Crystals that contain arsenic: computed mean nearest-neighbour distance, transverse speed of sound, Poisson's ratio and Young's modulus

For 14 crystals that contain arsenic, the mean nearest-neighbour distance, transverse speed of sound, Poisson's ratio and Young's modulus given here come from PET-OMat-S calculations run in UPET 0.3.1.

<table>
<tr><th>crystal</th><th>structure</th><th>mean nearest-neighbour distance (Å)</th><th>transverse speed of sound (km/s)</th><th>Poisson's ratio</th><th>Young's modulus (GPa)</th></tr>
<tr><td>In4SbAs2P</td><td>Cmmm</td><td>2.830</td><td>1.73</td><td>0.34</td><td>52.4</td></tr>
<tr><td>Au4AsP5</td><td>Cm</td><td>2.299</td><td>1.84</td><td>0.34</td><td>77.4</td></tr>
<tr><td>MnCoAs</td><td>half-Heusler</td><td>2.388</td><td>2.65</td><td>0.33</td><td>139.4</td></tr>
<tr><td>NiAs2</td><td>Pa-3</td><td>2.404</td><td>2.62</td><td>0.32</td><td>129.1</td></tr>
<tr><td>Ga4Ag2As2Se3S</td><td>C2</td><td>2.465</td><td>2.12</td><td>0.31</td><td>60.8</td></tr>
<tr><td>In3AsP2</td><td>P-4m2</td><td>2.603</td><td>2.46</td><td>0.27</td><td>74.5</td></tr>
<tr><td>AlGa2InSb3As</td><td>Cm</td><td>2.625</td><td>2.26</td><td>0.26</td><td>64.9</td></tr>
<tr><td>HfNbAs4</td><td>Cm</td><td>2.676</td><td>2.56</td><td>0.26</td><td>134.9</td></tr>
<tr><td>Al3SbAs2</td><td>P3m1</td><td>2.515</td><td>2.99</td><td>0.26</td><td>85.5</td></tr>
<tr><td>Ga3InAs4</td><td>P3m1</td><td>2.517</td><td>2.51</td><td>0.26</td><td>81.2</td></tr>
<tr><td>Ga6Sb3As2P</td><td>P31m</td><td>2.505</td><td>2.47</td><td>0.25</td><td>76.9</td></tr>
<tr><td>AlGa3Sb2As2</td><td>P1</td><td>2.542</td><td>2.57</td><td>0.25</td><td>80.0</td></tr>
<tr><td>AlGa3SbAs3</td><td>R3m</td><td>2.525</td><td>2.74</td><td>0.23</td><td>88.8</td></tr>
<tr><td>Ga5As2P3</td><td>Cm</td><td>2.402</td><td>3.14</td><td>0.23</td><td>109.0</td></tr>
</table>

Crystals with a higher Young's modulus mostly have a higher transverse speed of sound as well, though not without exception. HfNbAs4 and Al3SbAs2 go against this tendency: HfNbAs4 has the higher Young's modulus (134.9 GPa against 85.5 GPa), yet its transverse speed of sound is lower (2.56 km/s against 2.99 km/s).

MnCoAs and Ga5As2P3 likewise break the trend. The Young's modulus of MnCoAs is higher, at 139.4 GPa compared with 109.0 GPa, whereas its transverse speed of sound is lower: 2.65 km/s against 3.14 km/s for Ga5As2P3. The Young's modulus ranges from 52.4 GPa for In4SbAs2P to 139.4 GPa for MnCoAs.